# Crystals that contain tantalum compared by cohesive energies

For 7 crystals that contain tantalum we calculated cohesive energies with PBEsol, using the unnamed code, and collected the results in the table. Mean atomic masses are listed for reference. They follow from the formula alone.

| crystal | structure | mean atomic mass (u) | cohesive energy (eV/atom) |
|---|---|---|---|
| TaSe2 | P-3m1 | 113.0 | 5.81 |
| Ta2H | C222 | 121.0 | 6.94 |
| BaTaO3 | Pm-3m | 73.3 | 7.24 |
| TaP | I4_1md | 106.0 | 7.46 |
| Ta2O5 | Pbam | 63.1 | 7.85 |
| Ta2O5 | C2/m | 63.1 | 7.86 |
| Ta2O5 | Cmmm | 63.1 | 7.86 |

A mean cohesive energy of 7.70 eV/atom holds for the 4 crystals that contain oxygen, compared with 6.74 eV/atom for the others. Crystals with a higher cohesive energy mostly have a lower mean atomic mass. Compare Ta2H with TaSe2. With 6.94 eV/atom, Ta2H has a higher cohesive energy than TaSe2 (5.81 eV/atom), and still its mean atomic mass of 121.0 u is higher than that of TaSe2, which is 113.0 u.